Calculated entropy at 298 K and Poisson's ratio of crystals of space group Pm-3m

Below are the entropy at 298 K and Poisson's ratio of 13 crystals of space group Pm-3m. None of these numbers comes from experiment. They were all calculated in UPET 0.3.1 at the PET-OMAD-S level.

| crystal | entropy at 298 K (J/(K·mol of atoms)) | Poisson's ratio |
|---|---|---|
| Rb3KI4 | 59.1 | 0.30 |
| La3InN | 47.6 | 0.30 |
| LaPb3S4 | 43.9 | 0.36 |
| Lu3PbC | 39.8 | 0.22 |
| Y3ScSb4 | 39.2 | 0.26 |
| BaSr3S4 | 36.4 | 0.25 |
| La4PS3 | 35.3 | 0.35 |
| Y4Se3S | 34.5 | 0.34 |
| Mg8Ge3Pb | 32.5 | 0.22 |
| CaMg3S4 | 27.4 | 0.23 |
| NiIr3Si8 | 24.5 | 0.38 |
| Ti3GaN4 | 15.5 | 0.26 |
| Ti4CN3 | 13.8 | 0.23 |

In this table, 3 crystals contain lanthanum. Their mean Poisson's ratio is 0.34. The remaining crystals average 0.27. In this table, knowing the Poisson's ratio of a crystal tells you little about its entropy at 298 K. The two are not clearly linked.